Results for crystals that contain calcium: band gap, formation energy and effective electron mass

Listed below are the band gap, formation energy and effective electron mass of 9 crystals that contain calcium, each computed at the PBEsol level with GPAW 26.7.0.

| crystal | structure | band gap (eV) | formation energy (eV/atom) | electron mass (mₑ) |
|---|---|---|---|---|
| Ca3ZnF8 | Pm-3m | 5.0 | -3.4680 | 0.562 |
| Ca3ZnO4 | Pm-3m | 1.1 | -2.5412 | 0.200 |
| Rb2Ca2BrCl5 | Cmmm | 4.6 | -2.2629 | 0.407 |
| CaMgCdO3 | C2/m | 1.7 | -2.1717 | 0.323 |
| BaCaGe2H4O8 | I-4 | 4.2 | -1.8763 | 0.423 |
| CaMoPb2O6 | Fm-3m | 1.7 | -1.8374 | 0.687 |
| Ca4SbAsO | I4mm | 1.1 | -1.7051 | 0.235 |
| CaWSe4 | I4_1/a | 0.3 | -0.6227 | 0.755 |
| CaCu2Te2 | P-3m1 | 0.9 | -0.6108 | 0.417 |

On the whole, the band gap and the formation energy moved in opposite directions: crystals whose band gap was larger mostly had a lower formation energy. Compared with Ca3ZnO4, BaCaGe2H4O8 had a larger band gap (4.2 eV against 1.1 eV) but a higher formation energy (-1.8763 eV/atom against -2.5412 eV/atom), contrary to the trend. The formation energy ranged from -3.4680 eV/atom for Ca3ZnF8 to -0.6108 eV/atom for CaCu2Te2.